For 8 crystals of space group Imm2 that contain arsenic, the table gives the minimum direct gap and mean nearest-neighbour distance as PBE+D3 calculations in CP2K yield them. The calculations play no part in the mean atomic mass, which the formula already gives.

```
crystal       minimum direct gap (eV)  mean atomic mass (u)  mean nearest-neighbour distance (Å)
Al2Ga3Sb3As2                     0.19                 77.83                                2.545
GaIn2AsP2                        0.21                 72.71                                2.505
Al3In2Sb4As                      0.42                 87.25                                2.673
Al3Ga2Sb4As                      0.57                 78.24                                2.630
AlGa2As3                         0.76                 65.20                                2.468
Ga3AsP2                          1.10                 57.67                                2.385
Al4GaAs5                         1.50                 55.23                                2.472
Al3AsP2                          1.59                 36.30                                2.384
```

At the top of the range in mean nearest-neighbour distance stands Al3In2Sb4As with 2.673 Å. At the bottom stands Al3AsP2 with 2.384 Å. Crystals with a higher mean atomic mass tend to have a larger mean nearest-neighbour distance as well. One exception involves AlGa2As3 and Al4GaAs5. Although AlGa2As3 has the higher mean atomic mass, with 65.20 u against 55.23 u, its mean nearest-neighbour distance of 2.468 Å is smaller than that of Al4GaAs5, 2.472 Å.